**Table of shear modulus and density for crystals that contain aluminium**

For 14 crystals that contain aluminium, shear modulus and density were calculated with MACE-MPA-0+D3(BJ) using MACE. The results are listed below. Mean atomic mass comes directly from the chemical formula, not from the calculations.

```
crystal,shear modulus (GPa),mean atomic mass (u),density (g/cm³)
Al3InHg2Te8 (C2),16,116,5.82
Al4TeSe2S (P3),18,53,3.50
LiScNbAlO6 (Pm),49,27,3.60
Al2GaInCu4O8 (P2/m),56,39,5.68
Al2GaAsP2 (Imm2),41,43,3.43
Al2GaInSb4 (Pmm2),23,91,4.99
LuAl2InO6 (Cm),67,44,6.04
Al5Ga2InTe3Se5 (Pm),16,73,4.42
AlGa3In2As6 (C222),26,76,5.12
Y2AlInN4 (R3m),90,47,6.24
Al5Ga2As7 (C2),36,57,4.15
GaAlP2 (P3m1),43,40,3.24
ScAlSe3 (P3m1),23,62,4.26
Al3AsP2 (Cc),42,36,2.88
```

The table shows a tendency for mean atomic mass to be lower where shear modulus is higher. An exception: Y2AlInN4 has a shear modulus of 90 GPa against 42 GPa for Al3AsP2, so the higher value, but a mean atomic mass of 47 u against 36 u, which is higher. The 3 entries that contain tellurium have an average shear modulus of 17 GPa, compared with 45 GPa for all other entries.